The following table gives calculated volume per atom, elastic constant C12, Poisson's ratio and elastic constant C44 for 20 crystals of two elements. The calculations used MACE-MPA-0 and were carried out with MACE.

| crystal | structure | volume per atom (Å³) | C12 (GPa) | Poisson's ratio | C44 (GPa) |
|---|---|---|---|---|---|
| CaY | CsCl type | 36.4 | 24 | 0.288 | 26 |
| KSb2 | cubic Laves | 32.3 | 28 | 0.345 | 13 |
| Ge3Sb4 | P31c | 31.5 | 28 | 0.394 | 7 |
| PrMg3 | Fm-3m | 25.4 | 27 | 0.223 | 35 |
| In2S3 | R-3c | 22.6 | 72 | 0.368 | 18 |
| LaGe3 | Cu3Au type | 22.0 | 56 | 0.297 | 43 |
| SiGe | R-3m | 21.7 | 48 | 0.250 | 41 |
| Mg2Hf | cubic Laves | 21.5 | 49 | 0.281 | 38 |
| AlSe | rock salt | 20.3 | 20 | 0.290 | 17 |
| Ge7C | P-43m | 19.9 | 65 | 0.335 | 38 |
| LuS | rock salt | 19.7 | 33 | 0.302 | 26 |
| LuGa3 | Cu3Au type | 18.6 | 48 | 0.244 | 50 |
| In4C3 | R-3m | 17.3 | 66 | 0.343 | 19 |
| MnS | rock salt | 16.8 | 27 | 0.245 | 29 |
| HgF2 | fluorite | 15.2 | 72 | 0.437 | 6 |
| ZrC | wurtzite | 15.2 | 146 | 0.343 | 118 |
| NbSi2 | P6_222 | 14.7 | 105 | 0.253 | 129 |
| V6Mo | R-3 | 13.7 | 167 | 0.409 | 61 |
| CuIr | P4/mmm | 13.3 | 175 | 0.363 | 111 |
| BeCo | CsCl type | 8.7 | 104 | 0.251 | 103 |

- Values of the volume per atom lie between 8.7 Å³, for BeCo, and 36.4 Å³, for CaY.
- The elastic constant C12 and the volume per atom broadly move in opposite directions: where the elastic constant C12 is higher, the volume per atom is usually smaller.
- In2S3 and MnS run against the tendency: with an elastic constant C12 of 72 GPa against 27 GPa, In2S3 has the higher elastic constant C12, whereas its volume per atom, 22.6 Å³ against 16.8 Å³, is larger.
- Another exception is found for KSb2 and AlSe. Of the two, KSb2 has the higher elastic constant C12, at 28 GPa against 20 GPa, while its volume per atom (32.3 Å³) is larger than that of AlSe (20.3 Å³).